VASP 6.6.1 was used to calculate mean nearest-neighbour distance, elastic constant C11, shear modulus and elastic constant C12 at the AM05 level for 6 crystals that contain platinum, and the table reports the values obtained.

\begin{tabular}{lrrrrr}
\hline
crystal & structure & mean nearest-neighbour distance (Å) & C11 (GPa) & shear modulus (GPa) & C12 (GPa) \\
\hline
PtSn2 & fluorite & 2.79 & 153.4 & 30 & 83 \\
In2Pt & antifluorite & 2.76 & 144.7 & 31 & 88 \\
NiPt3 & Cu3Au type & 2.70 & 373.3 & 103 & 224 \\
Ni3Pt & Cu3Au type & 2.54 & 321.7 & 105 & 195 \\
MnPt3 & Cu3Au type & 2.73 & 359.9 & 111 & 203 \\
NaPt2 & cubic Laves & 2.79 & 219.2 & 78 & 101 \\
\hline
\end{tabular}

Mean nearest-neighbour distance and elastic constant C12 tend to move in opposite directions in this table. The tendency does not hold for NiPt3 compared with Ni3Pt. Although the mean nearest-neighbour distance of NiPt3 is larger (2.70 Å against 2.54 Å), its elastic constant C12, 224 GPa, is higher than the 195 GPa of Ni3Pt.